For 7 crystals of space group I-4, I give the elastic constant C13, Young's modulus, elastic constant C12 and maximum zone-centre phonon frequency without LO shift below. These are calculated values, obtained with MACE-MPA-0+D3(BJ) as implemented in MACE.

| crystal | C13 (GPa) | Young's modulus (GPa) | C12 (GPa) | max. phonon at Γ, no LO shift (cm⁻¹) |
|---|---|---|---|---|
| LuTaSi2O8 | 145.9 | 278.8 | 176 | 854 |
| SiGeSn2O8 | 145.1 | 160.7 | 208 | 839 |
| ZrHfGe2O8 | 141.4 | 247.9 | 153 | 743 |
| HfGe2SnO8 | 128.3 | 208.3 | 166 | 754 |
| Sr2SiGeN4 | 96.5 | 187.1 | 76 | 848 |
| GaCu2BS4 | 82.7 | 105.7 | 81 | 567 |
| In4As2PN | 63.5 | 70.4 | 64 | 446 |

As a rule, the elastic constant C13 is higher where the maximum zone-centre phonon frequency without LO shift is higher, with some exceptions. Sr2SiGeN4 and ZrHfGe2O8 do not fit the tendency. With 848 cm⁻¹ against 743 cm⁻¹, Sr2SiGeN4 has the higher maximum zone-centre phonon frequency without LO shift, while its elastic constant C13 of 96.5 GPa is lower than the 141.4 GPa of ZrHfGe2O8. Averaged over the 3 crystals that contain silicon, the maximum zone-centre phonon frequency without LO shift is 847 cm⁻¹, against 628 cm⁻¹ for the rest. The highest maximum zone-centre phonon frequency without LO shift in the table belongs to LuTaSi2O8, at 854 cm⁻¹, and the lowest to In4As2PN, at 446 cm⁻¹.

Caveat: calculations of this kind say nothing about whether all of these crystals can be made, and some have only been described on paper.